For 7 crystals that contain lead, the formation energy, band gap on the k-point mesh and maximum atomic spin moment below were calculated with PBE+U in VASP 6.6.1. A gap below 0.1 eV counts as zero.

```json
[
  {"crystal": "HfV4Pb5O15 (Pmm2)", "formation energy (eV/atom)": -2.28, "gap on the k-point mesh (eV)": 1.72, "max. spin moment of an atom (μB)": 1.0},
  {"crystal": "TiV4Pb5O15 (Cmm2)", "formation energy (eV/atom)": -2.24, "gap on the k-point mesh (eV)": 1.99, "max. spin moment of an atom (μB)": 1.0},
  {"crystal": "Ni6PbO8 (I4/m)", "formation energy (eV/atom)": -0.98, "gap on the k-point mesh (eV)": 0.39, "max. spin moment of an atom (μB)": 1.7},
  {"crystal": "Cr2Pb4O7 (Cmce)", "formation energy (eV/atom)": -1.65, "gap on the k-point mesh (eV)": 1.26, "max. spin moment of an atom (μB)": 2.9},
  {"crystal": "Eu5Pb2P6 (Pbam)", "formation energy (eV/atom)": -0.77, "gap on the k-point mesh (eV)": 0.00, "max. spin moment of an atom (μB)": 6.7},
  {"crystal": "Gd2Pd3Pb2 (Pbam)", "formation energy (eV/atom)": -0.53, "gap on the k-point mesh (eV)": 0.00, "max. spin moment of an atom (μB)": 6.9},
  {"crystal": "GdAl12Pb16 (I-43m)", "formation energy (eV/atom)": 0.12, "gap on the k-point mesh (eV)": 0.00, "max. spin moment of an atom (μB)": 7.0}
]
```

The 4 crystals that contain oxygen have a mean maximum atomic spin moment of 1.6 μB, the others one of 6.9 μB. Where the maximum atomic spin moment is larger, the formation energy is mostly higher as well. Cr2Pb4O7 runs against this: its maximum atomic spin moment is larger than that of Ni6PbO8 (2.9 μB against 1.7 μB), but its formation energy is lower (-1.65 eV/atom against -0.98 eV/atom).